**Crystals that contain carbon, with calculated density, mean nearest-neighbour distance and density of states near the Fermi level**

The table below gives density, mean nearest-neighbour distance and density of states near the Fermi level for 16 crystals that contain carbon, calculated with r2SCAN using the unnamed plane-wave code.

```
crystal            density (g/cm³)  mean nearest-neighbour distance (Å)  DOS within 0.2 eV of the Fermi level (states/eV per atom)
TaMo2CN2 (P-6m2)            11.002                                 2.19                                                        0.3
HfNb2C (P6_3/mmc)            9.672                                 2.43                                                        0.9
TaNb2C3 (Amm2)               9.635                                 2.26                                                        0.8
ScTaC2 (R-3m)                8.872                                 2.25                                                        0.1
Hf2PC (R3m)                  8.563                                 2.25                                                        0.5
NbC (NiAs type)              7.764                                 2.24                                                        0.4
V3WSi2C2 (P3m1)              7.442                                 2.17                                                        0.6
Zr2NbCN2 (I4mm)              7.327                                 2.24                                                        0.3
Zr2C (CdI2 type)             6.166                                 2.30                                                        0.6
NbVCS (R3m)                  6.108                                 2.23                                                        0.6
TaSi3C4 (Cm)                 6.004                                 1.79                                                        0.3
ZrTi2C3 (Immm)               5.526                                 2.19                                                        0.1
Si4Ge2SnC3 (P3m1)            4.657                                 2.10                                                        0.2
Ti3C2 (R-3m)                 4.611                                 2.10                                                        0.5
NbSi2C3 (P3m1)               4.397                                 1.93                                                        0.5
Si5C (I-4m2)                 2.559                                 2.17                                                        0.0
```

Of the crystals listed, TaMo2CN2 has the highest density (11.002 g/cm³) and Si5C the lowest (2.559 g/cm³). Across the table, a higher density tends to go with a larger mean nearest-neighbour distance. Compare TaMo2CN2 with Zr2C. Although TaMo2CN2 has the higher density (11.002 g/cm³, against 6.166 g/cm³), its mean nearest-neighbour distance of 2.19 Å is smaller than the 2.30 Å of Zr2C. Compare TaSi3C4 with Si5C as well: TaSi3C4 has the higher density of the two, 6.004 g/cm³ against 2.559 g/cm³, and still its mean nearest-neighbour distance, 1.79 Å, is smaller than the 2.17 Å found for Si5C.